The table below gives density and mean nearest-neighbour distance for 10 crystals that contain tellurium, calculated with SevenNet-0+D3(BJ) using SevenNet. Keep in mind that the mean atomic mass is fixed by the formula alone and is not a calculated result.

| crystal | mean atomic mass (u) | density (g/cm³) | mean nearest-neighbour distance (Å) |
|---|---|---|---|
| W4TeSe7 (P3m1) | 117.98 | 9.4 | 2.555 |
| Bi2Te2S (R-3m) | 141.04 | 7.7 | 3.011 |
| CdTe (P3_121) | 120.00 | 6.5 | 2.855 |
| Sb4Te3Se3 (Cm) | 110.68 | 6.4 | 2.891 |
| Sr2NiTeO6 (I4/m) | 45.75 | 6.1 | 2.083 |
| GaCuTe2 (I-42d) | 97.12 | 6.0 | 2.570 |
| Zn2Cd4Te5Se (Pmm2) | 108.11 | 5.7 | 2.697 |
| ZnTe (R3m) | 96.49 | 5.7 | 2.636 |
| MgZn2CdTe2Se2 (Cmm2) | 85.08 | 5.1 | 2.558 |
| CaTe (rock salt) | 83.84 | 4.4 | 3.152 |

Across the table, a higher mean atomic mass tends to go with a higher density. Zn2Cd4Te5Se and Sr2NiTeO6 are an example where the tendency fails: the mean atomic mass of Zn2Cd4Te5Se is higher (108.11 u against 45.75 u), and still its density, 5.7 g/cm³, is lower than the 6.1 g/cm³ found for Sr2NiTeO6. With a volume per atom of 31.4 Å³ against 12.5 Å³, Zn2Cd4Te5Se is less dense than Sr2NiTeO6 even though its atoms are heavier on average. W4TeSe7 and CdTe have nearly the same mean atomic mass (117.98 u and 120.00 u) but clearly different densities: 9.4 g/cm³ and 6.5 g/cm³. The highest density here is that of W4TeSe7, 9.4 g/cm³, and the lowest is that of CaTe, 4.4 g/cm³.